This table brings together 13 crystals that contain magnesium and their minimum direct gaps. The numbers come from LDA calculations run in Elk. The atomic positions and cell shapes were relaxed in advance, using PBEsol. We did not calculate the mean atomic mass. It is simply worked out from the chemical formula.

```
crystal              mean atomic mass (u)  minimum direct gap (eV)
MgCd2Te3 (P3m1)                       105                      0.9
MgPb2S3 (P-3m1)                        89                      0.7
Mg2AsI (R3m)                           63                      0.6
Mg3Cd3P4 (P-42m)                       53                      0.3
MgGeSeS (R3m)                          52                      1.1
MgSe (NiAs type)                       52                      2.2
CsMg4As2P (P4/mmm)                     51                      1.2
RbMg4As2P (P4/mmm)                     45                      1.3
MgGeN2 (P3m1)                          31                      0.2
MgZnO2 (P4/mmm)                        30                      2.9
MgZnO2 (R-3m)                          30                      2.9
MgO (zinc blende)                      20                      3.5
MgHF (half-Heusler)                    15                      4.0
```

No crystal here goes above the minimum direct gap of MgHF, which is 4.0 eV, or below that of MgGeN2, which is 0.2 eV. If you sort the crystals by mean atomic mass, the minimum direct gap generally falls as you go, if not at every single step. Not all crystals follow this pattern. The mean atomic mass is higher for MgCd2Te3 (105 u) than for MgGeN2 (31 u), whereas the minimum direct gap of MgCd2Te3 (0.9 eV) is larger than that of MgGeN2 (0.2 eV). MgPb2S3 is a further exception. Its mean atomic mass is higher than that of Mg3Cd3P4 (89 u against 53 u), yet its minimum direct gap is larger than that of Mg3Cd3P4 (0.7 eV against 0.3 eV). On average, the minimum direct gap is 3.1 eV for the 3 crystals that contain oxygen and 1.2 eV for the rest.